The table below gives the mean nearest-neighbour distance, density and formation energy of 13 crystals that contain carbon, calculated with PET-OMat-S in UPET 0.3.1.

| crystal | mean nearest-neighbour distance (Å) | density (g/cm³) | formation energy (eV/atom) |
|---|---|---|---|
| Hf2CN (P4/mmm) | 2.2947 | 13.143 | -1.470 |
| Si12Sn3C (P3m1) | 2.2682 | 3.461 | 0.192 |
| Hf5NbC3 (P31m) | 2.2480 | 11.673 | -0.658 |
| HfTa4NbC6 (Cmmm) | 2.2422 | 12.902 | -0.692 |
| TaNbW2C4 (P2/m) | 2.2033 | 13.136 | -0.166 |
| GeC (rock salt) | 2.1903 | 6.688 | 1.203 |
| Nb4MoCN4 (R3m) | 2.1892 | 8.060 | -0.695 |
| Ti3Cr3Al2C4 (P3m1) | 2.1561 | 4.811 | -0.457 |
| Ta3CN2 (Ama2) | 2.1010 | 13.733 | -0.904 |
| ZrMnC (I-4m2) | 2.0859 | 6.292 | -0.147 |
| MgNi3C (Pm-3m) | 2.0624 | 6.381 | -0.164 |
| Fe3C (Pnma) | 1.9822 | 7.902 | 0.024 |
| MgGaB2C2 (Pmm2) | 1.8681 | 3.557 | 0.243 |

On the whole, the density and the formation energy move in opposite directions: a higher density mostly goes with a lower formation energy. Compare Fe3C with Ti3Cr3Al2C4: the density is 7.902 g/cm³ for Fe3C and 4.811 g/cm³ for Ti3Cr3Al2C4, so Fe3C has the higher density. Its formation energy, however, is higher, 0.024 eV/atom against -0.457 eV/atom. Of the crystals listed, 3 contain nitrogen. Their mean formation energy is -1.023 eV/atom, compared with -0.062 eV/atom for the others. The density of Hf2CN, 13.143 g/cm³, is close to the 13.136 g/cm³ of TaNbW2C4. Their values of the formation energy are well apart, -1.470 eV/atom and -0.166 eV/atom.